### Calculated elastic constant C33, Young's modulus and Debye temperature of crystals that contain lead

For each of 17 crystals that contain lead, the table gives elastic constant C33, Young's modulus and Debye temperature. Values are results of PET-OMAD-S calculations carried out with UPET 0.3.1.

\begin{tabular}{lrrrr}
\hline
crystal & structure & C33 (GPa) & Young's modulus (GPa) & elastic Debye temperature (K) \\
\hline
CdPbSe2 & R-3m & 89 & 63 & 198.3 \\
GePb2Se3 & P-3m1 & 73 & 65 & 203.1 \\
SiGe4Sn8Pb3 & P3m1 & 80 & 47 & 179.4 \\
Ge2SnPb & P3m1 & 84 & 49 & 181.5 \\
CdPb4Te5 & I4/m & 108 & 51 & 161.9 \\
La2Cu2SnPb & P-6m2 & 70 & 82 & 223.5 \\
Pb4TeSeS2 & R3m & 65 & 62 & 188.2 \\
CdPb2S3 & P-3m1 & 86 & 62 & 207.6 \\
SnPbC2 & P-4m2 & 169 & 164 & 355.1 \\
CdPb2Se3 & P-3m1 & 74 & 55 & 180.2 \\
SnPbTeSe & R3m & 51 & 45 & 162.3 \\
Sn2Pb2TeSe3 & P4/mmm & 128 & 58 & 188.1 \\
CdPbSe2 & P4/mmm & 121 & 66 & 203.7 \\
Cd2SnPb2S5 & R3m & 90 & 67 & 229.3 \\
MgPb2S3 & P-3m1 & 115 & 94 & 282.1 \\
Cd2SnPb2Se5 & R3m & 78 & 59 & 195.1 \\
GeSn2Pb & P3m1 & 74 & 38 & 154.2 \\
\hline
\end{tabular}

- The highest Debye temperature in the table belongs to SnPbC2 (355.1 K), the lowest to GeSn2Pb (154.2 K).
- Crystals with a higher Debye temperature tend to have a higher Young's modulus as well, though not in every case.
- The tendency does not hold for SiGe4Sn8Pb3 compared with CdPb4Te5. With a higher Debye temperature (179.4 K, against 161.9 K for CdPb4Te5), SiGe4Sn8Pb3 has a lower Young's modulus, 47 GPa against 51 GPa.
- Another case: with Debye temperature values of 207.6 K for CdPb2S3 and 203.1 K for GePb2Se3, CdPb2S3 has the higher Debye temperature, while its Young's modulus of 62 GPa is lower than the value of 65 GPa found for GePb2Se3.